**Crystals of space group R32, mean nearest-neighbour distance and formation energy**

Here are calculated mean nearest-neighbour distance and formation energy for 15 crystals of space group R32. The calculations were done with MACE-MPA-0 in MACE 0.3.16.

```json
[
  {"crystal": "GeO2", "mean nearest-neighbour distance (Å)": 1.7608, "formation energy (eV/atom)": -1.7632},
  {"crystal": "GaCu3O3", "mean nearest-neighbour distance (Å)": 1.8871, "formation energy (eV/atom)": -0.5942},
  {"crystal": "LiMgOs2O6", "mean nearest-neighbour distance (Å)": 1.9546, "formation energy (eV/atom)": -1.5340},
  {"crystal": "LaYAl2O6", "mean nearest-neighbour distance (Å)": 2.0049, "formation energy (eV/atom)": -3.4416},
  {"crystal": "TaNbAg2O6", "mean nearest-neighbour distance (Å)": 2.0992, "formation energy (eV/atom)": -2.0367},
  {"crystal": "HfHgO3", "mean nearest-neighbour distance (Å)": 2.1033, "formation energy (eV/atom)": -2.3050},
  {"crystal": "ZrCdO3", "mean nearest-neighbour distance (Å)": 2.1532, "formation energy (eV/atom)": -2.5356},
  {"crystal": "NaSr6LiIr2O12", "mean nearest-neighbour distance (Å)": 2.1794, "formation energy (eV/atom)": -2.2538},
  {"crystal": "SnPbO3", "mean nearest-neighbour distance (Å)": 2.1838, "formation energy (eV/atom)": -1.4608},
  {"crystal": "YAuO3", "mean nearest-neighbour distance (Å)": 2.2212, "formation energy (eV/atom)": -1.6312},
  {"crystal": "Cr3Mo3Si2", "mean nearest-neighbour distance (Å)": 2.4228, "formation energy (eV/atom)": -0.2687},
  {"crystal": "Nb3V3Si2", "mean nearest-neighbour distance (Å)": 2.5162, "formation energy (eV/atom)": -0.3806},
  {"crystal": "Pt6TeSe5", "mean nearest-neighbour distance (Å)": 2.5919, "formation energy (eV/atom)": -0.1069},
  {"crystal": "Ta3Nb3Pb2", "mean nearest-neighbour distance (Å)": 2.7462, "formation energy (eV/atom)": 0.1605},
  {"crystal": "Mg2Zn", "mean nearest-neighbour distance (Å)": 2.9904, "formation energy (eV/atom)": -0.0033}
]
```

Where the formation energy is higher, the mean nearest-neighbour distance is usually larger too. One case against the trend: for GaCu3O3 the formation energy is -0.5942 eV/atom and the mean nearest-neighbour distance is 1.8871 Å, for NaSr6LiIr2O12 the formation energy is -2.2538 eV/atom and the mean nearest-neighbour distance is 2.1794 Å. The higher formation energy here comes with the smaller mean nearest-neighbour distance. Of all entries, Ta3Nb3Pb2 has the highest formation energy, at 0.1605 eV/atom, and LaYAl2O6 has the lowest, at -3.4416 eV/atom.

Not every crystal here is known to be makeable. Calculations like these don't answer that question, and some of the crystals exist only on paper.